For 12 crystals of space group I-4m2, the volume per atom and density listed here come from calculations with PET-OMAD-S+D3(BJ), carried out in UPET. The mean atomic mass shown alongside follows from the formula alone and is not a calculated result.

```
crystal      volume per atom (Å³)  density (g/cm³)  mean atomic mass (u)
B5SbAs2P2                   13.20            4.877                    39
LuScV2O8                    11.99            5.193                    37
Al2GaAs3                    22.18            4.348                    58
Ga2InSb3                    29.39            5.835                   103
Al2BAs3                     19.10            4.196                    48
RbZn2AsSe                   26.91            4.569                    74
Zn7Se2S5                    19.49            4.722                    55
Ga4InSb3As2                 26.29            5.740                    91
Al2GaSbAs2                  24.07            4.545                    66
GeSnO4                      11.98            5.899                    43
LuYV2O8                     12.79            5.341                    41
ZnCd2S3                     22.12            4.833                    64
```

The volume per atom spans a range from 11.98 Å³ for GeSnO4 up to 29.39 Å³ for Ga2InSb3. Broadly speaking, a larger volume per atom goes hand in hand with a higher mean atomic mass in this table. The trend does not always hold. B5SbAs2P2 has a larger volume per atom than GeSnO4 (13.20 Å³ against 11.98 Å³), yet its mean atomic mass is lower: 39 u compared with 43 u.

Calculations like these do not establish that every crystal listed can be made, and some exist only as theoretical proposals.